**Table of crystals that contain niobium with basal-plane product of resistivity and mean free path, maximum zone-centre phonon frequency without LO shift and minimum optical phonon frequency**

The following table holds basal-plane product of resistivity and mean free path, maximum zone-centre phonon frequency without LO shift and minimum optical phonon frequency of 12 crystals that contain niobium, as computed with r2SCAN in the unnamed plane-wave code. We take the mean atomic mass from the formula, not from the calculations.

| crystal | basal-plane product of resistivity and mean free path (×10⁻¹⁶ Ω m²) | mean atomic mass (u) | max. phonon at Γ, no LO shift (cm⁻¹) | min. optical phonon at Γ (cm⁻¹) |
|---|---|---|---|---|
| TaNb2Ru3 (P4/mmm) | 7.644 | 112 | 213.90 | -109.9 |
| TaNbC (P-3m1) | 24.066 | 95 | 630.50 | 76.5 |
| TaNb3 (P4/mmm) | 4.473 | 115 | 212.72 | 99.6 |
| HfNbSi2 (R-3m) | 12.598 | 82 | 377.04 | 136.7 |
| TiNb2Al (P4/mmm) | 9.172 | 65 | 303.78 | 137.1 |
| TaNbSi (P3m1) | 12.803 | 101 | 428.52 | 137.2 |
| TiNbMoC2 (R3m) | 14.953 | 52 | 627.38 | 146.0 |
| NbAlCo2 (P4/mmm) | 7.739 | 59 | 359.14 | 167.2 |
| TiNbC (P3m1) | 8.202 | 51 | 611.72 | 170.0 |
| NbN (NiAs type) | 28.882 | 53 | 664.26 | 175.1 |
| NbVCS (R3m) | 8.939 | 47 | 651.51 | 199.9 |
| NbVCN (P3m1) | 9.921 | 42 | 688.74 | 204.4 |

For the basal-plane product of resistivity and mean free path, NbN leads the table with 28.882 ×10⁻¹⁶ Ω m², and TaNb3 comes last with 4.473 ×10⁻¹⁶ Ω m². The table shows the maximum zone-centre phonon frequency without LO shift mostly following the basal-plane product of resistivity and mean free path: larger basal-plane product of resistivity and mean free path, higher maximum zone-centre phonon frequency without LO shift. Compare TaNbSi with NbVCS: the basal-plane product of resistivity and mean free path of TaNbSi is larger (12.803 ×10⁻¹⁶ Ω m² against 8.939 ×10⁻¹⁶ Ω m²), and still its maximum zone-centre phonon frequency without LO shift is lower, at 428.52 cm⁻¹ against 651.51 cm⁻¹. Any negative frequency in this table marks an imaginary mode, and an imaginary mode tells us the structure is not stable in this form.